## Crystals of space group P4/mmm and their calculated maximum atomic spin moments

The maximum atomic spin moments of the 11 crystals of space group P4/mmm in the following table are calculated values, obtained with PBEsol as implemented in Quantum ESPRESSO 7.5. The mean atomic mass needs no calculation of the crystal and is obtained from the formula alone.

```
crystal      max. spin moment of an atom (μB)  mean atomic mass (u)
KFeF3                                     3.4                 30.39
KLaCo2O6                                  1.7                 39.19
Sr4Fe3MoO12                               3.0                 40.30
MnAl                                      1.6                 40.96
Mn4Al5Ni                                  2.2                 41.34
SrCoPO2                                   1.0                 41.91
TiAlCo2                                   0.4                 48.18
AlNi6Cu                                   0.5                 55.34
Fe4Co3Ni                                  2.8                 57.36
ZnFeCo2                                   2.7                 59.77
Mn2ZnAu                                   3.5                 93.06
```

Across these entries, the mean atomic mass does not follow the maximum atomic spin moment in any recognizable way.